## Calculated outward shift of the neighbours, maximum shift of a host atom and defect formation energy of point defects in crystals that contain silicon

Calculations with PET-MAD-S 1.6 in UPET 0.3.1 gave the outward shift of the neighbours, maximum shift of a host atom and defect formation energy of the 11 point defects in crystals that contain silicon in this table.

| crystal | crystal structure | defect | mean outward shift of neighbours (Å) | max. shift of a host atom (Å) | defect formation energy (eV) |
|---|---|---|---|---|---|
| Si3Ge2C | I-4m2 | Si-on-Ge antisite, cell of 30 atoms | -0.1 | 0.088 | -0.39 |
| Ti3Co3SiGe2 | P-6 | Ge vacancy (next to 6 Co and 3 Ti), cell of 26 atoms | -0.2 | 0.598 | 2.47 |
| SiGe | Cm | Ge vacancy (site 6 of 6), cell of 35 atoms | -0.3 | 0.419 | 3.33 |
| TaSiC2 | P3m1 | Si vacancy, cell of 35 atoms | 0.3 | 0.304 | 2.55 |
| Ti6SiGe2 | P-62m | Si vacancy, cell of 53 atoms | -0.1 | 0.301 | 2.69 |
| Si5Ge | I-4m2 | Si vacancy (site 3 of 3), cell of 29 atoms | -0.2 | 0.352 | 3.64 |
| HfSi | Pnma | Si vacancy, cell of 31 atoms | 0.0 | 0.102 | 2.25 |
| Si7Ge | Cm | Si-on-Ge antisite, cell of 32 atoms | 0.0 | 0.036 | 0.13 |
| Si3Ge7 | R3m | Ge vacancy (site 3 of 7), cell of 29 atoms | -0.3 | 0.507 | 3.66 |
| SiGe2Pb | P3m1 | Si-on-Ge antisite (next to 3 Ge and 1 Pb), cell of 32 atoms | 0.0 | 0.063 | 0.23 |
| Si4Ge3Sn | P3m1 | Si vacancy (next to 1 Ge and 3 Si), cell of 31 atoms | -0.5 | 2.089 | 1.05 |

The Si vacancy in Si4Ge3Sn has the largest maximum shift of a host atom in the table, 2.089 Å. The Si-on-Ge antisite in Si7Ge has the smallest maximum shift of a host atom, 0.036 Å. Where the outward shift of the neighbours is larger, the maximum shift of a host atom tends to be smaller. The Si vacancy in TaSiC2 and the Si-on-Ge antisite in Si3Ge2C go against it. Although the outward shift of the neighbours of the Si vacancy in TaSiC2 (0.3 Å) is larger than that of the Si-on-Ge antisite in Si3Ge2C (-0.1 Å), its maximum shift of a host atom (0.304 Å) is larger than the 0.088 Å of the Si-on-Ge antisite in Si3Ge2C. Defect energies here are for neutral defects, with atoms exchanged with the pure elements.